SevenNet calculations at the SevenNet-l3i5 level gave the elastic constant C13, maximum zone-centre phonon frequency without LO shift and Debye temperature of the 12 crystals of space group P3m1 listed here.

| crystal | C13 (GPa) | max. phonon at Γ, no LO shift (cm⁻¹) | elastic Debye temperature (K) |
|---|---|---|---|
| Nb5MoC3N3 | 204.60 | 774 | 547.62 |
| TiTaN2 | 204.49 | 519 | 298.53 |
| NbMoN2 | 201.97 | 730 | 564.84 |
| TiTa2Nb5C4 | 147.11 | 645 | 408.22 |
| Co2NiRh | 135.21 | 317 | 412.77 |
| VWCN | 117.29 | 748 | 593.52 |
| MnFeNi | 103.19 | 411 | 537.96 |
| CdSnN2 | 76.74 | 631 | 305.01 |
| Mg4Hg2TeSe5 | 27.75 | 271 | 186.52 |
| Zn4Te3Se | 27.07 | 194 | 208.19 |
| InCoAu2Bi | 21.06 | 197 | 102.83 |
| AlGa3In2Sb6 | 19.34 | 253 | 180.13 |

- As a rule, a higher Debye temperature goes with a higher maximum zone-centre phonon frequency without LO shift in this table.
- Compare Co2NiRh and TiTaN2: the Debye temperature is 412.77 K against 298.53 K, the maximum zone-centre phonon frequency without LO shift 317 cm⁻¹ against 519 cm⁻¹, so Co2NiRh combines a higher Debye temperature with a maximum zone-centre phonon frequency without LO shift that is lower.
- Likewise, MnFeNi has a higher Debye temperature than TiTa2Nb5C4 (537.96 K against 408.22 K), while its maximum zone-centre phonon frequency without LO shift is lower: 411 cm⁻¹ against 645 cm⁻¹.